# Table of crystals that contain oxygen with elastic constant C13 and maximum zone-centre phonon frequency without LO shift

What follows is a table of 8 crystals that contain oxygen. The elastic constant C13 and maximum zone-centre phonon frequency without LO shift in it were calculated at the SevenNet-l3i5+D3(BJ) level with SevenNet.

```
crystal,structure,C13 (GPa),"max. phonon at Γ, no LO shift (cm⁻¹)"
Li2TaNbO6,P4mm,86,932
NaTi2BiO6,P4mm,69,774
ScTaO4,I-4m2,128,665
Sr2ScBiO6,P4/mmm,55,658
AgSbO2,P4mm,43,530
ZnSnO2,P4/nmm,10,503
ZnSnO2,I4mm,45,465
BaSrSO,R3m,39,316
```

If you sort by elastic constant C13, ScTaO4 comes out on top with 128 GPa and ZnSnO2 (P4/nmm) at the bottom with 10 GPa. Looking down the columns, crystals with a higher maximum zone-centre phonon frequency without LO shift usually also show a higher elastic constant C13. For Li2TaNbO6 and ScTaO4, the maximum zone-centre phonon frequency without LO shift is 932 cm⁻¹ and 665 cm⁻¹, and the elastic constant C13 is 86 GPa and 128 GPa. Here the crystal with the higher maximum zone-centre phonon frequency without LO shift has the lower elastic constant C13, against the tendency. Although ScTaO4 and Sr2ScBiO6 nearly match in maximum zone-centre phonon frequency without LO shift (665 cm⁻¹, 658 cm⁻¹), their elastic constant C13 values of 128 GPa and 55 GPa are clearly apart.

Keep in mind that calculations like these do not tell you whether all of these crystals can be made. Some of them exist only on paper.